Listed below are 16 crystals that contain nitrogen, each with its shear modulus and formation energy, all calculated with PBEsol as implemented in the unnamed code.

| crystal | structure | shear modulus (GPa) | formation energy (eV/atom) |
|---|---|---|---|
| YSc4N5 | R-3m | 152.63 | -1.990 |
| Y4HfN5 | I4/m | 142.68 | -1.885 |
| AlGa2AsN2 | Imm2 | 70.30 | -0.443 |
| HfCdN2 | I4_1/amd | 90.67 | -0.797 |
| TaVCN | P3m1 | 196.42 | -0.747 |
| Y3Sc4InN8 | Pmmm | 128.86 | -1.621 |
| Y3ScIn4B4N12 | P3m1 | 48.08 | -0.465 |
| Hf3VN4 | Pm-3m | 173.48 | -1.655 |
| NbAuN2 | R-3m | 70.44 | -0.417 |
| Y3Sc4AlN8 | Pmmm | 136.30 | -1.764 |
| ScIn3N4 | P3m1 | 51.11 | -0.429 |
| BeInN | P2_1/c | 51.24 | -0.408 |
| ZrNb2CN2 | I4/mmm | 162.57 | -1.136 |
| MgSnN2 | P3m1 | 56.69 | -0.318 |
| Si3Ge2PbN8 | Pm | 72.40 | -0.365 |
| Ti2TaWN2 | P4mm | 112.18 | -0.647 |

A higher shear modulus is, for the most part, accompanied by a lower formation energy. One departure concerns TaVCN and Y3Sc4AlN8. With a shear modulus of 196.42 GPa, TaVCN exceeds Y3Sc4AlN8 (136.30 GPa), while its formation energy, at -0.747 eV/atom, is higher than that of Y3Sc4AlN8, at -1.764 eV/atom. Of the crystals in the table, 4 contain indium. Their mean shear modulus is 69.82 GPa, while that of the remaining crystals is 119.73 GPa. At the extremes of the table are TaVCN, whose shear modulus of 196.42 GPa is the highest shear modulus listed, and Y3ScIn4B4N12, whose shear modulus of 48.08 GPa is the lowest shear modulus.